We consider 9 crystals that contain lead. Their minimum direct gaps were calculated at the SCAN level with GPAW 26.7.0 and are listed in the table. The calculations start from structures that had been relaxed with PBE. Unlike the other columns, the mean atomic mass is fixed by the formula and was not calculated.

```
crystal,mean atomic mass (u),minimum direct gap (eV)
PbSO4 (Pmn2_1),50.54,4.411
SrZrTiPbO6 (Pmm2),52.99,3.249
PbTiO3 (P4mm),60.61,3.164
PbTiO3 (cubic perovskite),60.61,2.046
LiLaHf3PbO9 (P3m1),68.83,4.208
MgPbSeS (R3m),85.63,1.549
CsPbBr3 (cubic perovskite),115.96,2.037
Pb2SeS (P4/mmm),131.36,0.551
CdPbTe2 (P3m1),143.70,1.480
```

The largest minimum direct gap in the table belongs to PbSO4 (4.411 eV), and the smallest to Pb2SeS (0.551 eV). A higher mean atomic mass is mostly accompanied by a smaller minimum direct gap in this set, though not in every case. Compared with PbTiO3 (P4mm), LiLaHf3PbO9 has a higher mean atomic mass (68.83 u versus 60.61 u) but a minimum direct gap that is larger (4.208 eV versus 3.164 eV), contrary to the general tendency. Averaged over the 5 crystals that contain oxygen, the minimum direct gap is 3.416 eV. For the remaining crystals, the average is 1.404 eV.